Below you will find band gaps of 15 crystals of three elements. The numbers come from r2SCAN calculations run in VASP 6.6.1. The mean atomic mass in the table is not a calculated result. It follows directly from the formula.

\begin{tabular}{lrr}
\hline
crystal & band gap (eV) & mean atomic mass (u) \\
\hline
SnTe2O6 (Pa-3) & 4.30 & 52 \\
Ca2GeO4 (I4/mmm) & 3.92 & 31 \\
MgSc2O4 (I4/mmm) & 2.89 & 25 \\
V2CdO6 (C2/m) & 2.88 & 34 \\
Mg2SeS (R-3m) & 2.63 & 40 \\
Mg3CdS4 (C2/m) & 2.40 & 39 \\
Mg3AsN (Pm-3m) & 2.06 & 32 \\
Ga6AsP5 (C222) & 1.78 & 54 \\
CeGaO3 (cubic perovskite) & 0.82 & 52 \\
Si2SnC2 (Cm) & 0.00 & 40 \\
La5Sn3I (P6\_3/mcm) & 0.00 & 131 \\
SrTaSe2 (P-6m2) & 0.00 & 107 \\
Lu2Pd2Sn (P4/mbm) & 0.00 & 136 \\
ZrPt6Si6 (P6/mmm) & 0.00 & 110 \\
LiSiPb (P6\_3/mmc) & 0.00 & 81 \\
\hline
\end{tabular}

Sorting by mean atomic mass mostly sorts by band gap in reverse: crystals with a higher mean atomic mass generally show a smaller band gap. Compare SnTe2O6 with Mg3AsN: SnTe2O6 has the higher mean atomic mass, 52 u against 32 u, and still its band gap is larger, 4.30 eV against 2.06 eV. The same kind of exception shows up for Ga6AsP5 and Si2SnC2. Although Ga6AsP5 has the higher mean atomic mass of the two (54 u vs. 40 u), its band gap of 1.78 eV is larger than the 0.00 eV of Si2SnC2. For band gap, the mean is 2.96 eV across the 5 crystals that contain oxygen and 0.89 eV across the others.